**Substitution energy and density of states near the Fermi level of point defects in crystals that contain tin**

Here are 13 point defects in crystals that contain tin with their substitution energy and density of states near the Fermi level. The values come from r2SCAN calculations run in the unnamed code.

```json
[
  {"crystal": "CuSn", "crystal structure": "NiAs type", "defect": "Pt-doped, cell of 32 atoms", "substitution energy (eV)": -1.313, "DOS within 0.4 eV of the Fermi level (states/eV per atom)": 0.299},
  {"crystal": "Si5Ge5SnC", "crystal structure": "Pm", "defect": "Al-doped, cell of 24 atoms", "substitution energy (eV)": -1.171, "DOS within 0.4 eV of the Fermi level (states/eV per atom)": 0.104},
  {"crystal": "Y2Al3SiSn", "crystal structure": "Cm", "defect": "Sb-doped, cell of 28 atoms", "substitution energy (eV)": -0.276, "DOS within 0.4 eV of the Fermi level (states/eV per atom)": 0.265},
  {"crystal": "Ag4SnBi", "crystal structure": "F-43m", "defect": "In-doped, cell of 24 atoms", "substitution energy (eV)": -0.234, "DOS within 0.4 eV of the Fermi level (states/eV per atom)": 0.316},
  {"crystal": "Ge2Sn", "crystal structure": "P3m1", "defect": "In-doped, cell of 24 atoms", "substitution energy (eV)": 0.061, "DOS within 0.4 eV of the Fermi level (states/eV per atom)": 0.135},
  {"crystal": "AuSn4", "crystal structure": "C2/c", "defect": "Sb-doped, cell of 30 atoms", "substitution energy (eV)": 0.153, "DOS within 0.4 eV of the Fermi level (states/eV per atom)": 0.383},
  {"crystal": "Si2Ge2SnC", "crystal structure": "Cm", "defect": "Bi-doped, cell of 36 atoms", "substitution energy (eV)": 0.184, "DOS within 0.4 eV of the Fermi level (states/eV per atom)": 0.112},
  {"crystal": "In3Au2Sn", "crystal structure": "R3m", "defect": "Bi-doped, cell of 24 atoms", "substitution energy (eV)": 0.364, "DOS within 0.4 eV of the Fermi level (states/eV per atom)": 0.344},
  {"crystal": "SiSn", "crystal structure": "Pmma", "defect": "Sb-doped, cell of 32 atoms", "substitution energy (eV)": 0.514, "DOS within 0.4 eV of the Fermi level (states/eV per atom)": 0.143},
  {"crystal": "RhSn2", "crystal structure": "I4/mcm", "defect": "Bi-doped, cell of 24 atoms", "substitution energy (eV)": 0.627, "DOS within 0.4 eV of the Fermi level (states/eV per atom)": 0.368},
  {"crystal": "TaSn2Se3S3", "crystal structure": "–", "defect": "Te-doped, sheet, cell of 27 atoms", "substitution energy (eV)": 0.785, "DOS within 0.4 eV of the Fermi level (states/eV per atom)": 0.232},
  {"crystal": "Si3Sn", "crystal structure": "P2_1/m", "defect": "Bi-doped, cell of 32 atoms", "substitution energy (eV)": 0.935, "DOS within 0.4 eV of the Fermi level (states/eV per atom)": 0.194},
  {"crystal": "Ba5Ga5Sn", "crystal structure": "P-6m2", "defect": "Hf-doped, cell of 33 atoms", "substitution energy (eV)": 2.203, "DOS within 0.4 eV of the Fermi level (states/eV per atom)": 0.360}
]
```

Sb-doped AuSn4 has the highest density of states near the Fermi level in the table at 0.383 states/eV per atom, and Al-doped Si5Ge5SnC the lowest at 0.104 states/eV per atom. Density of states near the Fermi level and substitution energy show no clear connection in this set of crystals. 3 of the crystals contain germanium. Their density of states near the Fermi level averages 0.117 states/eV per atom, while the others come to 0.290 states/eV per atom. Defect energies are given for neutral defects, with atoms exchanged with the pure elements.